Films that contain silicon: density of states near the Fermi level and work function

The rows hold 11 films that contain silicon. Their density of states near the Fermi level and work function are calculated values, obtained with PBE in SIESTA. Before these calculations, each structure was relaxed with PBEsol.

```
crystal            crystal structure                    film  DOS within 0.2 eV of the Fermi level (states/eV per atom)  work function (eV)
TaSiC2(11-20)                    R3m                   8.0 Å                                                      0.230                3.88
NbSiAs(100)                   P4/nmm                   8.7 Å                                                      0.477                4.35
PdPtSi2(010)                  Pmc2_1                   6.0 Å                                                      0.495                4.78
TiSiGe(001)                     P2/c                  12.0 Å                                                      0.565                4.53
HfCoNiSi2(100)                 I-4m2                   3.7 Å                                                      0.573                4.19
Ca2MgCdSi2(11-20)                  –  9 Å, Cd at the surface                                                      0.591                3.57
TiPdSi2(100)                  Pmn2_1                   3.9 Å                                                      0.609                4.36
ZrNiSi2(100)                  Pmn2_1                   5.8 Å                                                      0.645                3.93
MnCoSi(001)                     Pnma                  10.2 Å                                                      0.773                3.93
MnCo2Si(110)                 Heusler                   5.9 Å                                                      0.832                4.54
TiTaSi2(11-20)                 P-6m2                   4.4 Å                                                      0.877                3.20
```

Work function and density of states near the Fermi level show no clear relation in this table. TiSiGe(001) and MnCo2Si(110) match in work function (4.53 eV, 4.54 eV) but not in density of states near the Fermi level (0.565 states/eV per atom, 0.832 states/eV per atom).